For each of the 9 point defects in crystals that contain aluminium below, the defect formation energy, maximum gap near the Fermi level and outward shift of the neighbours were calculated with PBEsol, using the unnamed plane-wave code.

\begin{tabular}{lrrrrr}
\hline
crystal & crystal structure & defect & defect formation energy (eV) & max. gap near the Fermi level (eV) & mean outward shift of neighbours (Å) \\
\hline
InAlSb2 & R3m & In vacancy, cell of 27 atoms & 2.1 & 0.283 & -0.5 \\
AlPO4 & I-4 & Al vacancy, −1\% biaxial strain in the (001) plane, cell of 29 atoms & 13.6 & 4.678 & -0.1 \\
ScAlN2 & C2/m & N vacancy (next to 2 Al and 4 Sc), cell of 23 atoms & 3.8 & 0.232 & 0.0 \\
AlIn2N3 & Cm & N vacancy (site 3 of 6), cell of 23 atoms & 3.0 & 1.085 & 0.0 \\
Al2SbP & R3m & P-on-Al antisite (next to 3 P and 1 Sb), cell of 28 atoms & 2.3 & 0.364 & 0.0 \\
GaAlN2 & Cm & Ga vacancy, −1\% biaxial strain in the (11-20) plane, cell of 31 atoms & 7.7 & 2.397 & 0.1 \\
Sc2AlGaO6 & Cm & O vacancy (next to 2 Al and 1 Sc), cell of 29 atoms & 5.7 & 1.888 & 0.1 \\
ScAl3O6 & R3 & Al vacancy (site 3 of 3), cell of 39 atoms & 11.9 & 4.976 & 0.2 \\
TaAlPb2O6 & Pmm2 & O vacancy (site 2 of 5), cell of 39 atoms & 5.0 & 1.194 & 0.2 \\
\hline
\end{tabular}

- In terms of maximum gap near the Fermi level, the Al vacancy in ScAl3O6 comes top with 4.976 eV and the N vacancy in ScAlN2 bottom with 0.232 eV.
- The defect formation energy and the maximum gap near the Fermi level tend to go up and down together across the table.
- The P-on-Al antisite in Al2SbP and the N vacancy in ScAlN2 run against this trend. The maximum gap near the Fermi level of the P-on-Al antisite in Al2SbP is larger (0.364 eV versus 0.232 eV), while its defect formation energy is lower (2.3 eV versus 3.8 eV).
- Splitting the table, the 4 crystals that contain oxygen give a mean maximum gap near the Fermi level of 3.184 eV, while the others give 0.872 eV.

These are neutral defects, with energies calculated for atoms exchanged with the pure elements.